For 12 crystals that contain arsenic we calculated the minimum direct gap and transverse speed of sound with PBEsol in VASP, and the results are in the table below.

```
crystal                minimum direct gap (eV)  transverse speed of sound (km/s)
K4NiPdAs4 (C2/m)                           0.3                               1.8
HgAs2O6 (P-31m)                            1.4                               2.4
Ga3AsP2O12 (C2)                            3.8                               2.6
Ga2InAsP2 (Cm)                             0.8                               3.0
TiCoAs (half-Heusler)                      2.1                               3.7
CsSr2AsI2 (P-6m2)                          0.6                               1.7
ZnSiSbAs (I2_12_12_1)                      0.3                               2.7
AlGaSbAs (P3m1)                            0.3                               2.6
NaLi2As (Heusler)                          1.6                               3.1
Al4As3P (Amm2)                             1.3                               3.5
SrCa2AsN (P4/mmm)                          0.2                               3.6
AlGa2SbAs2 (Imm2)                          0.4                               2.7
```

Of all crystals in the table, TiCoAs has the highest transverse speed of sound (3.7 km/s) and CsSr2AsI2 the lowest transverse speed of sound (1.7 km/s). In this table the minimum direct gap and the transverse speed of sound do not seem to be related in any clear way.